The table below gives the calculated bulk modulus and formation energy of 12 crystals of three elements, obtained with r2SCAN in the unnamed code.

```
crystal	bulk modulus (GPa)	formation energy (eV/atom)
Fe6Ge2B (P-62m)	179	-0.104
Al2PN (R-3m)	158	-0.506
Al3GaPt2 (Pn-3m)	142	-0.894
OsTeSe (Pmn2_1)	140	-0.178
TiAl6W (P4/mmm)	137	-0.322
Hf2AlCu (P4/mmm)	125	-0.247
Ag2Au6Sn (Imm2)	123	-0.029
Al2PN (Ima2)	121	-0.833
GaInSe3 (R32)	70	-0.550
La4Bi3Sb (Pm-3m)	52	-1.367
CsCd4P3 (R-3m)	44	-0.298
PdSnH6 (R-3)	14	0.214
```

The bulk modulus and the formation energy do not appear to be related here in any clear way.